## Shear modulus and elastic constant C44 of crystals that contain ruthenium

Collected below are 13 crystals that contain ruthenium and their shear modulus and elastic constant C44, each value the result of a MACE-MPA-0 calculation in MACE.

| crystal | shear modulus (GPa) | C44 (GPa) |
|---|---|---|
| HfRuN (P3m1) | 48 | 39.57 |
| Sr2FeRuO6 (Fm-3m) | 72 | 69.41 |
| Ru4Si3Ge (R3) | 107 | 97.16 |
| TaRuPb2O6 (P4/mmm) | 55 | 42.89 |
| LiCrRu2 (Heusler) | 69 | 73.06 |
| Ni6Ru2Si3Ge (P3m1) | 29 | 38.69 |
| TiAlRu2 (Heusler) | 105 | 83.64 |
| Sr3HfRuO7 (I4mm) | 66 | 59.80 |
| CuRu2Sn (Heusler) | 70 | 100.02 |
| MnCoRuSi (F-43m) | 103 | 127.16 |
| K2TaRuO6 (Fm-3m) | 86 | 68.94 |
| AlFeNiRu (F-43m) | 72 | 115.38 |
| CoRu2W (P4/mmm) | 153 | 190.54 |

Where the elastic constant C44 is higher, the shear modulus is mostly higher too. Not every pair fits. With an elastic constant C44 of 100.02 GPa, CuRu2Sn is ahead of K2TaRuO6 at 68.94 GPa, but its shear modulus of 70 GPa is lower than the 86 GPa of K2TaRuO6. A further case is AlFeNiRu set beside TiAlRu2. Here the higher elastic constant C44 belongs to AlFeNiRu, 115.38 GPa against 83.64 GPa, yet AlFeNiRu comes out with a shear modulus of 72 GPa, which is lower than the 105 GPa of TiAlRu2. CoRu2W tops the list for shear modulus with 153 GPa, while Ni6Ru2Si3Ge comes last with 29 GPa.